## Results for films that contain hafnium: mean nearest-neighbour distance and surface energy

The table below lists the mean nearest-neighbour distance and surface energy of 10 films that contain hafnium, which I calculated with MACE-MPA-0 in MACE 0.3.16.

| crystal | crystal structure | film | mean nearest-neighbour distance (Å) | surface energy (J/m²) |
|---|---|---|---|---|
| HfWN2(11-20) | P-6m2 | 4.4 Å | 2.06 | 1.44 |
| HfCdO3(11-20) | R3c | 11.0 Å | 2.07 | 1.09 |
| HfN(001) | rock salt | 4.5 Å | 2.14 | 1.33 |
| Hf3AlN(110) | Cmcm | 6.3 Å | 2.27 | 2.01 |
| ZrHf2C3(001) | Immm | 4.9 Å | 2.28 | 3.42 |
| Hf2Al3Cu(010) | Cm | 8.6 Å | 2.60 | 1.63 |
| HfTi2(100) | C2/m | 5.3 Å | 2.74 | 1.90 |
| Hf2Pd(110) | I4/mmm | 6.9 Å | 2.79 | 1.70 |
| Hf2In5(100) | P4/mbm | 15.3 Å | 3.02 | 1.03 |
| LuZrHf2(11-20) | P-6m2 | 9.7 Å | 3.06 | 1.43 |

If we sort the table by mean nearest-neighbour distance, HfWN2(11-20) comes at one end with 2.06 Å and LuZrHf2(11-20) at the other with 3.06 Å. I can make out no clear relation between surface energy and mean nearest-neighbour distance in this table. For HfWN2(11-20) and LuZrHf2(11-20) the surface energy is nearly the same, 1.44 J/m² and 1.43 J/m², whereas the mean nearest-neighbour distance is clearly different, 2.06 Å and 3.06 Å.